Each of the 10 crystals of space group P6/mmm in the table was calculated with PET-OMAD-S in UPET, and the rows give the resulting volume per atom and elastic constant C44.

| crystal | volume per atom (Å³) | C44 (GPa) |
|---|---|---|
| WSe3 | 31.451 | 9.94 |
| Zr5Hf | 22.078 | 22.57 |
| SrGa2Pt3 | 18.029 | 57.68 |
| SrGa2Ir3 | 17.366 | 82.91 |
| LaZn5 | 17.346 | 48.24 |
| TaGa2 | 15.669 | 53.99 |
| LiZn2 | 14.269 | 14.41 |
| YCo3B2 | 10.510 | 127.26 |
| TaMo2B6 | 8.751 | 176.21 |
| WB2 | 8.696 | 130.29 |

Of all crystals in the table, WSe3 has the largest volume per atom, at 31.451 Å³, and WB2 the smallest, at 8.696 Å³. In most pairs of crystals, the one with the larger volume per atom has the lower elastic constant C44. The tendency does not hold for SrGa2Pt3 compared with LiZn2. With 18.029 Å³ its volume per atom is larger than the 14.269 Å³ of LiZn2, while its elastic constant C44 of 57.68 GPa is higher than 14.41 GPa. Splitting the table into the 3 crystals that contain boron and the rest gives mean volume per atom values of 9.319 Å³ and 19.458 Å³.